# Calculated formation energy and elastic constant C11 for crystals that contain aluminium

This table covers 13 crystals that contain aluminium. Its columns give the formation energy and elastic constant C11. The numbers come from MACE-MPA-0 calculations run in MACE 0.3.16.

```
crystal      structure  formation energy (eV/atom)  C11 (GPa)
Al4Sn           I4/mmm                       0.103       87.6
Al2NiCu           P4mm                      -0.307      100.5
Al2Ga3SbAs4        R3m                      -0.346      112.6
YbLaAl2O6        P-3m1                      -3.006      133.9
Al2InAsP2         P3m1                      -0.442      135.9
Al3In3As2N4       P3m1                      -0.284      140.7
ZrVAl6          P4/mmm                      -0.302      160.4
Al3Cu4            R-3m                      -0.009      161.4
Ti3Al2Cu2         I4mm                      -0.259      181.7
ZrAlCu2        Heusler                      -0.368      185.5
Al2Ni7Sn2        P-6m2                      -0.272      229.5
HfMn4Al8        I4/mmm                      -0.351      273.9
AlGaB2N4         P-42m                      -0.793      324.9
```

Does the elastic constant C11 depend on the formation energy here? The table gives no clear sign of it. The formation energy is highest for Al4Sn. Its value is 0.103 eV/atom. The formation energy is lowest for YbLaAl2O6. Its value is -3.006 eV/atom. The formation energy hardly differs between Al2Ga3SbAs4 (-0.346 eV/atom) and HfMn4Al8 (-0.351 eV/atom). The elastic constant C11 differs clearly: 112.6 GPa for Al2Ga3SbAs4, 273.9 GPa for HfMn4Al8.

A calculation does not prove that a crystal can be made. Some of these crystals exist only on paper.